Calculations with PBE+D3(BJ) in VASP 6.6.1 give the energy above the bulk, minimum direct gap, mean nearest-neighbour distance and layer spacing shown here. The set holds 7 sheets that contain niobium.

<table>
<tr><th>crystal</th><th>energy above the bulk (J/m²)</th><th>minimum direct gap (eV)</th><th>mean nearest-neighbour distance (Å)</th><th>layer spacing (Å)</th></tr>
<tr><td>NbReMo2S8</td><td>0.560</td><td>1.12</td><td>2.3991</td><td>6.03</td></tr>
<tr><td>Nb3Br8</td><td>0.336</td><td>0.23</td><td>2.6206</td><td>6.46</td></tr>
<tr><td>NbI2O</td><td>0.296</td><td>0.78</td><td>2.3466</td><td>7.33</td></tr>
<tr><td>LaNbN2Cl2</td><td>0.292</td><td>1.53</td><td>2.3210</td><td>9.22</td></tr>
<tr><td>NbBiSe2S2</td><td>0.428</td><td>0.30</td><td>2.5238</td><td>5.76</td></tr>
<tr><td>NbAlAs2Br2</td><td>0.377</td><td>0.49</td><td>2.5261</td><td>6.26</td></tr>
<tr><td>NbAlBr2N2</td><td>0.381</td><td>1.93</td><td>2.1896</td><td>5.65</td></tr>
</table>

In most cases, the energy above the bulk is lower when the layer spacing is larger. This is a tendency, not a law. Take NbReMo2S8 and NbAlBr2N2. NbReMo2S8 has the larger layer spacing, 6.03 Å against 5.65 Å. But its energy above the bulk is higher, 0.560 J/m² against 0.381 J/m². The largest layer spacing belongs to LaNbN2Cl2 (9.22 Å). The smallest layer spacing belongs to NbAlBr2N2 (5.65 Å).